For 9 crystals that contain indium, the minimum direct gap and effective electron mass were calculated with PW91 using GPAW, and the results are collected in the following table. The crystal structures had been relaxed beforehand with PBE. Derived from the formula alone, the mean atomic mass is not a calculated result.

```
crystal            minimum direct gap (eV)  mean atomic mass (u)  electron mass (mₑ)
InF3 (ReO3 type)                       4.1                  43.0               0.402
Hf2In2O7 (C2/m)                        2.6                  63.5               0.476
Zn2Al3InO8 (Cm)                        2.1                  32.5               0.287
Ga3InO6 (R3)                           2.0                  42.0               0.185
Al3Ga2InN6 (Cm)                        2.0                  34.9               0.213
Sc5AlIn2N8 (P3m1)                      1.5                  37.1               0.321
Y2ScInN4 (I-4m2)                       0.9                  49.2               0.325
AlGa5In2N8 (P3m1)                      0.6                  44.8               0.125
Sc2GaInS6 (P-3m1)                      0.4                  46.7               0.126
```

A tendency can be seen for the effective electron mass to be larger in crystals whose minimum direct gap is larger. An exception to the tendency is found in Ga3InO6 and Y2ScInN4, where the minimum direct gap is larger for Ga3InO6 (2.0 eV versus 0.9 eV) while the effective electron mass of Ga3InO6 is smaller (0.185 mₑ versus 0.325 mₑ).